Crystals of space group P4/mmm that contain zinc: density and mean nearest-neighbour distance

Calculations with r2SCAN in the unnamed code gave the density and mean nearest-neighbour distance of 11 crystals of space group P4/mmm that contain zinc shown in the table. The mean atomic mass listed for each crystal follows directly from its formula.

```
crystal	mean atomic mass (u)	density (g/cm³)	mean nearest-neighbour distance (Å)
Mg2ZnCdS4	44	4.07	2.624
ZnAl2SiO6	24	4.24	1.897
Mg3ZnO4	25	4.46	2.101
La2MgZn	92	5.32	3.341
Mg2ZnCdSe4	68	5.40	2.751
Mg2ZnCdO4	36	5.67	2.198
ZnCuO2	40	7.07	2.108
TiZnCo6C2	49	8.02	1.998
HfVZn6	78	8.75	2.690
Hf2ZnIN3	84	9.35	2.281
LaZn2Re	114	10.11	2.649
```

Mean nearest-neighbour distance: maximum 3.341 Å for La2MgZn, minimum 1.897 Å for ZnAl2SiO6. Mean nearest-neighbour distance and mean atomic mass tend to rise together across the table. One exception: mean nearest-neighbour distance is 2.198 Å for Mg2ZnCdO4 and 1.998 Å for TiZnCo6C2, while mean atomic mass is 36 u for Mg2ZnCdO4 and 49 u for TiZnCo6C2, so the mean atomic mass of Mg2ZnCdO4 is lower despite its larger mean nearest-neighbour distance.